This table contains calculated values of the distance to the site's neighbours and change in volume per atom for 17 point defects in crystals that contain germanium. The calculations were made with MACE-MPA-0 in MACE.

| crystal | crystal structure | defect | mean distance to neighbours (Å) | change in volume (%) |
|---|---|---|---|---|
| Si3GeO8 | P2/m | 6.25% N | 1.783 | 0.711 |
| Si2GeN4 | P2_1/m | 6.25% C | 1.810 | 1.101 |
| SiGe5N8 | I-4 | 6.25% O | 1.951 | 1.089 |
| Si2GeSnO8 | Cmm2 | 12.5% H | 1.959 | 2.832 |
| GeC | zinc blende | 12.5% P | 2.234 | 7.090 |
| Sc2Ge2O7 | C2/m | Se-doped, cell of 33 atoms | 2.269 | 1.756 |
| GeSn2C | P-4m2 | 12.5% N | 2.286 | 0.014 |
| SiGe2C | P-4m2 | P-doped, cell of 32 atoms | 2.342 | 0.063 |
| YRh2Ge2 | I4/mmm | 25% Si | 2.397 | −1.850 |
| Si5Ge | Pm | 5% Ga | 2.400 | 0.847 |
| SiGe | P3m1 | As-doped, cell of 54 atoms | 2.470 | −0.113 |
| Ni4Si3Ge | Pm | 8.33% Zn | 2.540 | 0.700 |
| Fe3Ge | Fm-3m | Sn-doped, cell of 32 atoms | 2.589 | 1.767 |
| SiGe15 | P3m1 | 6.67% Bi | 2.749 | 4.730 |
| HfTiSi2Ge2 | F222 | Zr-doped, cell of 36 atoms | 2.846 | 0.995 |
| CdGeP2 | I-42d | Br-doped, cell of 32 atoms | 2.854 | 2.605 |
| Y2MgGe2 | P4/mbm | Ca-doped, cell of 30 atoms | 3.392 | 0.378 |

The largest change in volume per atom in the table is found for GeC with 12.5% P (7.090 %), the smallest for YRh2Ge2 with 25% Si (−1.850 %). Sorting by the change in volume per atom does not bring the distance to the site's neighbours into any recognisable order. Si3GeO8 with 6.25% N and Ni4Si3Ge with 8.33% Zn have nearly the same change in volume per atom (0.711 % and 0.700 %), but their distance to the site's neighbours differs clearly (1.783 Å and 2.540 Å).